Calculated Debye temperature, volume per atom and Poisson's ratio of crystals of space group P-43m

For 6 crystals of space group P-43m, we calculated the Debye temperature, volume per atom and Poisson's ratio with PET-OMAD-S, using UPET, and the results are collected in the table below.

```
crystal      elastic Debye temperature (K)  volume per atom (Å³)  Poisson's ratio
Cu4Br3Cl                               178                 20.93            0.408
MgCd3Te4                               156                 34.02            0.358
Zn3HgTe4                               190                 29.56            0.318
TaCu3Te4                               181                 25.24            0.258
Si5C3                                  857                 12.51            0.226
Li4MgZn3As4                            381                 17.56            0.208
```

Of all the entries, MgCd3Te4 reaches the largest volume per atom, 34.02 Å³, whereas Si5C3 shows the smallest, 12.51 Å³. In general, the Debye temperature is lower where the volume per atom is larger, although the trend is not strict. The trend does not hold for Zn3HgTe4 and Cu4Br3Cl. Although the volume per atom of Zn3HgTe4, 29.56 Å³, is larger than that of Cu4Br3Cl, 20.93 Å³, its Debye temperature is higher, at 190 K against 178 K.